## Calculated ionisation energy, electron affinity and band gap of films with (010) faces

Calculated values (SCAN, VASP 6.6.1) of the ionisation energy, electron affinity and band gap for 8 films with (010) faces follow. The crystal structures were relaxed beforehand with r2SCAN.

<table>
<tr><th>crystal</th><th>crystal structure</th><th>film</th><th>ionisation energy (eV)</th><th>electron affinity (eV)</th><th>band gap (eV)</th></tr>
<tr><td>Sr3As4(010)</td><td>Fdd2</td><td>13.3 Å</td><td>3.5</td><td>2.648</td><td>0.8</td></tr>
<tr><td>Si3Ge(010)</td><td>Pmc2_1</td><td>20.1 Å, H-capped</td><td>4.5</td><td>3.721</td><td>0.8</td></tr>
<tr><td>Al2SiGeO7(010)</td><td>Cm</td><td>3.9 Å</td><td>6.0</td><td>4.249</td><td>1.7</td></tr>
<tr><td>InAgS2(010)</td><td>Pna2_1</td><td>16.3 Å</td><td>6.0</td><td>4.754</td><td>1.3</td></tr>
<tr><td>Al2Se3(010)</td><td>Cc</td><td>13.4 Å</td><td>6.3</td><td>3.930</td><td>2.4</td></tr>
<tr><td>TaNbO5(010)</td><td>P2_1/m</td><td>9.6 Å</td><td>6.5</td><td>4.057</td><td>2.4</td></tr>
<tr><td>LiGaO2(010)</td><td>Pna2_1</td><td>9.6 Å</td><td>6.8</td><td>3.511</td><td>3.3</td></tr>
<tr><td>TiO2(010)</td><td>Pbcn</td><td>8.4 Å</td><td>7.5</td><td>4.547</td><td>2.9</td></tr>
</table>

The mean band gap is 2.6 eV among the 4 crystals that contain oxygen and 1.3 eV among the rest. The tendency is clear but not strict: a higher ionisation energy usually means a larger band gap. Compare TiO2(010) with LiGaO2(010): ionisation energy 7.5 eV against 6.8 eV, band gap 2.9 eV against 3.3 eV. The ionisation energy of TiO2(010) is higher, yet its band gap is smaller.